For 6 crystals that contain lanthanum, we calculate the elastic constant C11, Fermi velocity, elastic constant C44 and transverse speed of sound with PBEsol, running the calculations in SIESTA, and collect the results in the table below.

| crystal | C11 (GPa) | mean Fermi velocity (×10⁵ m/s) | C44 (GPa) | transverse speed of sound (km/s) |
|---|---|---|---|---|
| LaTl3 (Cu3Au type) | 73 | 6.57 | 26 | 1.406 |
| La3In (Cu3Au type) | 64 | 3.19 | 29 | 1.784 |
| La3Sn (Cu3Au type) | 74 | 3.25 | 37 | 1.955 |
| LaIn3 (Cu3Au type) | 96 | 5.89 | 33 | 2.022 |
| Li2LaPb (Heusler) | 83 | 5.94 | 29 | 2.090 |
| LaGa3 (Cu3Au type) | 121 | 6.01 | 41 | 2.434 |

Crystals with a higher elastic constant C44 mostly have a higher transverse speed of sound as well. The trend does not hold for La3Sn and Li2LaPb. The elastic constant C44 of La3Sn (37 GPa) exceeds that of Li2LaPb (29 GPa), while the transverse speed of sound of La3Sn (1.955 km/s) is lower than the 2.090 km/s of Li2LaPb.

Between LaTl3, at 26 GPa, and LaGa3, at 41 GPa, lie the elastic constants C44 of all the other crystals. In the series LaGa3 41 GPa, LaIn3 33 GPa, LaTl3 26 GPa, only one element changes, moving down a group of the periodic table, and the elastic constant C44 falls at every step.